Calculated formation energy, volume per atom and density for a set of crystals that contain tin

The following table reports calculated values of the formation energy, volume per atom and density for 7 crystals that contain tin, obtained at the PBEsol level in VASP. Unlike the other entries, the mean atomic mass is taken from the formula rather than from the calculations.

| crystal | structure | formation energy (eV/atom) | mean atomic mass (u) | volume per atom (Å³) | density (g/cm³) |
|---|---|---|---|---|---|
| HfRhSn | P-62m | -0.592 | 133.37 | 18.469 | 11.99 |
| ScNbSn4 | I422 | -0.221 | 102.12 | 22.915 | 7.40 |
| Al4Cu4PdSn | Cm | -0.293 | 58.72 | 14.767 | 6.60 |
| Ca2TaSnO6 | P4/mmm | -2.478 | 47.58 | 13.178 | 6.00 |
| CdAg2SnTe2Se2 | Ama2 | -0.152 | 107.50 | 30.149 | 5.92 |
| GaAgSnS4 | I-4 | -0.451 | 60.65 | 23.233 | 4.33 |
| SnSiO4 | P321 | -2.078 | 35.13 | 19.532 | 2.99 |

On the whole, the volume per atom and the formation energy rise together: where the volume per atom is larger, the formation energy is usually higher too. A counterexample is provided by SnSiO4, whose volume per atom is larger than that of Al4Cu4PdSn (19.532 Å³ against 14.767 Å³) while its formation energy is lower (-2.078 eV/atom against -0.293 eV/atom). The formation energy spans the range from -2.478 eV/atom for Ca2TaSnO6 to -0.152 eV/atom for CdAg2SnTe2Se2.